Crystals of two elements: volume per atom and density

Using UPET 0.3.1, the volume per atom and density were calculated at the PET-MAD-S 1.6 level for 11 crystals of two elements, and the values are summarised in the following table. The mean atomic mass given in the table is derived from the composition alone and is not a result of the calculations.

```
crystal    structure  volume per atom (Å³)  mean atomic mass (u)  density (g/cm³)
InAg3             Cm                18.775                109.61              9.7
WAs         wurtzite                17.245                129.38             12.5
K2Au3           Immm                27.266                133.82              8.1
Nb3Au2        I4/mmm                17.792                134.53             12.6
AgW3            Cmmm                16.228                164.85             16.9
BaSi2         P4_332                25.322                 64.50              4.2
TaN        rock salt                10.605                 97.48             15.3
CsCl     zinc blende                57.543                 84.18              2.4
PtSb2          P-3m1                24.230                146.20             10.0
TaS             Pnma                15.908                106.50             11.1
Mo2N        P6_3/mmc                11.872                 68.64              9.6
```

At 16.9 g/cm³, the density of AgW3 is the highest in the set. The lowest value, 2.4 g/cm³, belongs to CsCl. The volume per atom broadly decreases as the density increases across the table. This tendency is not without exceptions. Nb3Au2 has a higher density than Mo2N (12.6 g/cm³ against 9.6 g/cm³), yet its volume per atom is larger (17.792 Å³ against 11.872 Å³). Although Nb3Au2 has the larger volume per atom, it is the denser of the two because its atoms are heavier on average, 134.53 u against 68.64 u for Mo2N.